# Computed band gap and ionisation energy for single layers

For this numerical experiment the band gap and ionisation energy of 13 single layers were calculated with r2SCAN+rVV10, using VASP, and the results are collected in the following table. All calculations start from crystal structures that had been relaxed beforehand with r2SCAN.

\begin{tabular}{lrr}
\hline
crystal & band gap (eV) & ionisation energy (eV) \\
\hline
FeCl3 & 1.2 & 7.79 \\
TiSnS4 & 0.4 & 6.74 \\
PbAsSe & 1.0 & 6.00 \\
SnAsSe & 2.0 & 6.08 \\
ZnI2 & 3.3 & 6.35 \\
VCl3 & 0.5 & 6.65 \\
ZrSnS4 & 0.6 & 6.94 \\
PbBr2 & 3.2 & 7.28 \\
TiBr3 & 0.6 & 5.54 \\
WMo2Se6 & 1.5 & 5.52 \\
Nb2WSe6 & 0.2 & 5.64 \\
WTe2 & 1.1 & 4.91 \\
Ga2InSe2S & 2.2 & 6.12 \\
\hline
\end{tabular}

Across this table, the band gap and the ionisation energy show no clear relation to each other.